Computed density of states near the Fermi level and work function across films with (010) faces that contain tin

Below are the calculated density of states near the Fermi level and work function of 6 films with (010) faces that contain tin. All values were obtained with LDA in SIESTA. Prior to these calculations, the structures were relaxed with PBE.

```
crystal           crystal structure                    film  DOS within 0.2 eV of the Fermi level (states/eV per atom)  work function (eV)
CuAuSn2(010)                   Imm2                  10.7 Å                                                      0.469               4.505
Si2Ge2SnC(010)                   Cm                   5.5 Å                                                      0.353               4.591
Nb2VSn(010)                    Ama2                  11.0 Å                                                      1.172               4.451
PdSn(010)                      Pnma                   8.0 Å                                                      0.445               4.453
NbSn2(010)                     Fddd                   5.0 Å                                                      0.707               4.086
Ba6AlSn2As3(010)                  –  8 Å, Sn at the surface                                                      0.774               2.410
```

Nb2VSn(010) shows the highest density of states near the Fermi level, 1.172 states/eV per atom, while Si2Ge2SnC(010) shows the lowest density of states near the Fermi level, 0.353 states/eV per atom. Crystals with a larger work function tend to have a lower density of states near the Fermi level. The tendency does not hold for CuAuSn2(010) and PdSn(010). Although CuAuSn2(010) has the larger work function, 4.505 eV compared with 4.453 eV, its density of states near the Fermi level of 0.469 states/eV per atom is higher than the 0.445 states/eV per atom of PdSn(010).